For 12 crystals that contain sulfur, the cohesive energies were computed with VASP 6.6.1 using Hartree-Fock. The values are collected in the table below. Geometries were taken from an earlier relaxation with HSE06. Only the mean atomic mass is independent of the calculations. It is obtained from the formula of each crystal.

```json
[
  {"crystal": "AlCdAsS", "structure": "R3m", "cohesive energy (eV/atom)": 2.070, "mean atomic mass (u)": 61.6},
  {"crystal": "GaCuS2", "structure": "R-3m", "cohesive energy (eV/atom)": 1.955, "mean atomic mass (u)": 49.3},
  {"crystal": "GaCdAsS", "structure": "R3m", "cohesive energy (eV/atom)": 1.741, "mean atomic mass (u)": 72.3},
  {"crystal": "MgCdS2", "structure": "P3m1", "cohesive energy (eV/atom)": 2.330, "mean atomic mass (u)": 50.2},
  {"crystal": "AgGaS2", "structure": "P3m1", "cohesive energy (eV/atom)": 1.782, "mean atomic mass (u)": 60.4},
  {"crystal": "MgGeS3", "structure": "R-3", "cohesive energy (eV/atom)": 1.962, "mean atomic mass (u)": 38.6},
  {"crystal": "PbS", "structure": "rock salt", "cohesive energy (eV/atom)": 1.730, "mean atomic mass (u)": 119.6},
  {"crystal": "AlAgS2", "structure": "P3m1", "cohesive energy (eV/atom)": 2.334, "mean atomic mass (u)": 49.7},
  {"crystal": "CdS", "structure": "rock salt", "cohesive energy (eV/atom)": 1.535, "mean atomic mass (u)": 72.2},
  {"crystal": "AgCSN", "structure": "R3m", "cohesive energy (eV/atom)": 2.461, "mean atomic mass (u)": 41.5},
  {"crystal": "CaCu2S2", "structure": "P-3m1", "cohesive energy (eV/atom)": 2.437, "mean atomic mass (u)": 46.3},
  {"crystal": "LiBS2", "structure": "I-42d", "cohesive energy (eV/atom)": 2.894, "mean atomic mass (u)": 20.5}
]
```

The cohesive energy ranges from 1.535 eV/atom for CdS to 2.894 eV/atom for LiBS2. A higher cohesive energy generally goes along with a lower mean atomic mass in this table. Counter to this trend, the cohesive energy of AlAgS2 (2.334 eV/atom) is higher than that of MgGeS3 (1.962 eV/atom), and yet the mean atomic mass of AlAgS2 (49.7 u) is higher than that of MgGeS3 (38.6 u). A further exception is provided by AlCdAsS and GaCuS2. Although AlCdAsS has the higher cohesive energy (2.070 eV/atom against 1.955 eV/atom), its mean atomic mass is higher than that of GaCuS2 (61.6 u against 49.3 u). The crystals GaCdAsS and PbS have nearly the same cohesive energy (1.741 eV/atom and 1.730 eV/atom), yet they differ clearly in mean atomic mass, with 72.3 u and 119.6 u.